## Summary of static permittivity and volume per atom for crystals that contain hafnium

Below are 13 crystals that contain hafnium. Their static permittivity and volume per atom were calculated using PBEsol as implemented in Quantum ESPRESSO 7.5.

```
crystal       structure  static relative permittivity  volume per atom (Å³)
Ba2HfTiO6         Fm-3m                         70.35                 13.45
Zr3HfO8            Pmm2                         50.33                 11.04
SrHfO3           I4/mcm                         35.89                 13.50
SrHfO3             Imma                         31.73                 13.51
HfPdGe     half-Heusler                         21.93                 18.67
HfO2             Pca2_1                         21.29                 11.01
HfSi5N8            R-3m                         20.54                  9.18
Hf3Si3N8             R3                         18.97                 11.55
HfSiC2             P3m1                         17.99                 12.95
HfGe3O8            P2/m                         17.33                 10.13
HfSn3O8            Cmmm                         14.99                 12.29
HfSi4GeN8         F-43m                         14.34                  9.40
Hf5GeN8              Pm                         14.07                 15.17
```

At the top end, Ba2HfTiO6 reaches a static permittivity of 70.35, and at the bottom end Hf5GeN8 has 14.07. The volume per atom and the static permittivity do not appear to be related here in any clear way. Ba2HfTiO6 and SrHfO3 (Imma) have nearly the same volume per atom (13.45 Å³ and 13.51 Å³) but clearly different static permittivities (70.35 and 31.73). Of the crystals listed, 7 contain oxygen. Their mean static permittivity is 34.56, compared with 17.97 for the rest.